This table covers 10 crystals that contain selenium. Their width of the top valence band and volume per atom were obtained from calculations with r2SCAN+rVV10 in the unnamed plane-wave code.

| crystal | structure | top valence band width (eV) | volume per atom (Å³) |
|---|---|---|---|
| MoSe2 | 2H-MoS2 type | 1.38 | 20.65 |
| WSe2 | 2H-MoS2 type | 1.58 | 20.67 |
| GeSe | GeS type | 1.71 | 23.66 |
| GaSe | P6_3/mmc | 2.33 | 24.58 |
| SnSe2 | CdI2 type | 1.56 | 26.33 |
| SnSe | GeS type | 1.54 | 27.20 |
| Bi2Se3 | tetradymite | 1.22 | 29.02 |
| InSe | P-6m2 | 1.78 | 29.45 |
| InSe | P6_3/mmc | 1.76 | 29.56 |
| Bi2Te2Se | R-3m | 1.38 | 32.98 |

The width of the top valence band ranges from 1.22 eV for Bi2Se3 to 2.33 eV for GaSe. The width of the top valence band does not follow the volume per atom in any evident manner here.